Computed maximum shift of a host atom and outward shift of the neighbours for magnesium vacancies in crystals that contain oxygen

For 11 magnesium vacancies in crystals that contain oxygen, the table gives the maximum shift of a host atom and outward shift of the neighbours as obtained from PET-OMat-S calculations carried out with UPET.

| crystal | crystal structure | defect | max. shift of a host atom (Å) | mean outward shift of neighbours (Å) |
|---|---|---|---|---|
| Mg6NiO8 | Fm-3m | Mg vacancy, cell of 29 atoms | 0.099 | 0.094 |
| Mg2SiO4 | spinel | Mg vacancy, cell of 27 atoms | 0.142 | 0.095 |
| Mg3Zn2O5 | R-3m | Mg vacancy (site 1 of 2), cell of 39 atoms | 0.162 | 0.131 |
| MgZnO2 | P4/mmm | Mg vacancy, +3% biaxial strain in the (001) plane, cell of 31 atoms | 0.165 | 0.138 |
| MgSnO3 | R-3 | Mg vacancy, cell of 39 atoms | 0.166 | 0.138 |
| MgZnCdO3 | Cm | Mg vacancy, +1% biaxial strain in the (11-20) plane, cell of 23 atoms | 0.173 | 0.160 |
| ScAlMgO4 | R3m | Mg vacancy, +0.5% biaxial strain in the (0001) plane, cell of 27 atoms | 0.173 | 0.147 |
| MgZn3O4 | P-43m | Mg vacancy, cell of 31 atoms | 0.211 | 0.211 |
| Mg2TaMoO6 | R3 | Mg vacancy (site 1 of 2), cell of 39 atoms | 0.214 | 0.166 |
| Mg6ZnCdO8 | P4/mmm | Mg vacancy (site 1 of 3), cell of 31 atoms | 0.222 | 0.165 |
| Mg2GeSnO6 | R3 | Mg vacancy (site 2 of 2), cell of 39 atoms | 0.270 | 0.141 |

The maximum shift of a host atom ranges from 0.099 Å for the Mg vacancy in Mg6NiO8 to 0.270 Å for the Mg vacancy in Mg2GeSnO6. If the crystals are compared in pairs, the one with the larger outward shift of the neighbours mostly has the larger maximum shift of a host atom too. An exception is found in the Mg vacancy in MgZn3O4 and the Mg vacancy in Mg2GeSnO6, where the crystal with the larger outward shift of the neighbours, the Mg vacancy in MgZn3O4 (0.211 Å against 0.141 Å), has the smaller maximum shift of a host atom, 0.211 Å against 0.270 Å.